We report the work function and surface energy of 7 films with (11-20) faces. The values were obtained from PBEsol calculations in Quantum ESPRESSO.

| crystal | crystal structure | film | work function (eV) | surface energy (J/m²) |
|---|---|---|---|---|
| ScCu2IN2(11-20) | P-6m2 | 6.5 Å | 4.5 | 0.59 |
| CaAl2Si2(11-20) | P-3m1 | 6.2 Å | 4.2 | 1.06 |
| CoCuSn2(11-20) | P-3m1 | 6.0 Å | 4.4 | 1.32 |
| ZrAs(11-20) | P6_3/mmc | 7.6 Å | 4.1 | 1.59 |
| ZrHf(11-20) | WC type | 6.3 Å | 3.2 | 1.94 |
| YB2(11-20) | P6/mmm | 6.5 Å | 3.1 | 2.32 |
| Nb2C(11-20) | CdI2 type | 4.7 Å | 3.5 | 3.24 |

- There is a tendency for the surface energy to be lower where the work function is larger.
- CoCuSn2(11-20) and CaAl2Si2(11-20) run against this tendency. CoCuSn2(11-20) has the larger work function of the two (4.4 eV against 4.2 eV), yet its surface energy is higher (1.32 J/m² against 1.06 J/m²).
- Of all crystals listed, ScCu2IN2(11-20) has the largest work function (4.5 eV), while YB2(11-20) has the smallest work function (3.1 eV).